# Crystals of space group C2 that contain oxygen: calculated mean nearest-neighbour distance and net spin moment per atom

Calculated values of the mean nearest-neighbour distance and net spin moment per atom are presented for 8 crystals of space group C2 that contain oxygen. The calculations were carried out with Quantum ESPRESSO at the PBE level.

```
crystal    mean nearest-neighbour distance (Å)  net moment per atom (μB)
V2MnCdO7                                  1.80                       0.5
V2FeAuO7                                  1.78                       0.5
AlFeN2O8                                  1.46                       0.4
V2MnAuO7                                  1.78                       0.4
Cs2VBiO4                                  2.20                       0.2
Na4IrRuO6                                 2.13                       0.2
Li4VSbO6                                  2.05                       0.2
K4IrRuO6                                  2.22                       0.1
```

On the whole, the data show an inverse tendency, with a smaller net spin moment per atom mostly found alongside a larger mean nearest-neighbour distance. One exception is V2MnCdO7 relative to AlFeN2O8. The mean nearest-neighbour distance is 1.80 Å for V2MnCdO7 and 1.46 Å for AlFeN2O8, but the net spin moment per atom of V2MnCdO7, 0.5 μB, is larger than the 0.4 μB of AlFeN2O8.

These calculations give no indication of whether each crystal can be synthesised, and some of them have so far been proposed only on paper.